Below are the effective electron mass and volume per atom of 12 crystals that contain oxygen. The calculations used PBEsol as implemented in VASP.

\begin{tabular}{lrrr}
\hline
crystal & structure & electron mass (mₑ) & volume per atom (Å³) \\
\hline
ScAuSn2O6 & Pmm2 & 0.3 & 13.48 \\
Sr2TiPbO6 & Fm-3m & 0.4 & 13.36 \\
ScZr2CuO6 & I-42m & 0.5 & 12.25 \\
Ba3CaPd2O6 & C2 & 0.8 & 16.03 \\
BaNaTiBiO6 & F-43m & 0.3 & 13.38 \\
Lu2AlGaS5O & Cm & 0.3 & 19.39 \\
ZnCd3Sn2O8 & Pm & 0.1 & 12.28 \\
WGe3Pb3O12 & R3 & 2.4 & 17.12 \\
Ta3VN4O4 & Cm & 1.2 & 12.90 \\
HfSnO4 & R-3m & 0.4 & 10.78 \\
SiCO4 & C222\_1 & 0.6 & 10.20 \\
TiSiGeSnO8 & Imm2 & 1.4 & 9.94 \\
\hline
\end{tabular}

No clear trend links the effective electron mass to the volume per atom across these crystals. Of all entries, Lu2AlGaS5O has the largest volume per atom (19.39 Å³) and TiSiGeSnO8 the smallest volume per atom (9.94 Å³).